# Table of degree of spin polarisation near the Fermi level and net spin moment per atom for crystals of space group P-6m2

The table below lists the degree of spin polarisation near the Fermi level and net spin moment per atom of 12 crystals of space group P-6m2, calculated with r2SCAN in GPAW. Before these calculations, the structures were relaxed with rev-vdW-DF2. The mean atomic mass is not a result of the calculations but follows directly from the formula.

```
crystal    degree of spin polarisation (%)  net moment per atom (μB)  mean atomic mass (u)
VMoS4                                48.05                     0.153                 45.86
MoPF                                 35.37                     0.062                 48.64
VWS4                                 71.29                     0.157                 60.50
ReMoS4                               58.84                     0.141                 68.40
NbFeSe4                              21.76                     0.446                 77.44
MoSbF                                54.97                     0.339                 78.90
VReSe4                               17.36                     0.262                 92.17
TaReSe2S2                            39.46                     0.078                 98.20
MoBiF                                53.25                     0.358                107.98
CrMoTe4                              59.54                     0.356                109.72
TaCrTe4                              27.89                     0.349                123.89
CrWTe4                               60.94                     0.356                124.37
```

The degree of spin polarisation near the Fermi level ranges from 17.36 % for VReSe4 to 71.29 % for VWS4. For the crystals listed, the degree of spin polarisation near the Fermi level and the mean atomic mass appear to be unrelated in any clear way. Although their degrees of spin polarisation near the Fermi level are close (58.84 % for ReMoS4, 59.54 % for CrMoTe4), the mean atomic masses of ReMoS4 and CrMoTe4 differ clearly: 68.40 u against 109.72 u.